### Calculated lattice parameter a and elastic constant C11 for crystals with the antifluorite structure

For 10 crystals with the antifluorite structure, the table gives the lattice parameter a and elastic constant C11 as calculated in SevenNet at the SevenNet-0 level.

| crystal | a (Å) | C11 (GPa) |
|---|---|---|
| Hf2Co | 6.188 | 197.58 |
| Mg2Si | 6.363 | 80.35 |
| Mg2Sn | 6.815 | 53.38 |
| Mg2Pb | 6.925 | 46.72 |
| Rb2O | 6.856 | 57.67 |
| Mg2Ge | 6.418 | 76.40 |
| V2Ni | 5.555 | 198.28 |
| Cu2Ge | 5.666 | 108.14 |
| Al2Pt | 5.948 | 150.28 |
| In2Cd | 6.988 | 42.73 |

Compared pair by pair, the crystal whose lattice parameter a is larger usually has the lower elastic constant C11. Hf2Co and Cu2Ge run counter to this tendency. The lattice parameter a of Hf2Co (6.188 Å) exceeds that of Cu2Ge (5.666 Å), whereas the elastic constant C11 of Hf2Co (197.58 GPa) is higher than that of Cu2Ge (108.14 GPa). The elastic constant C11 is highest for V2Ni, at 198.28 GPa, and lowest for In2Cd, at 42.73 GPa.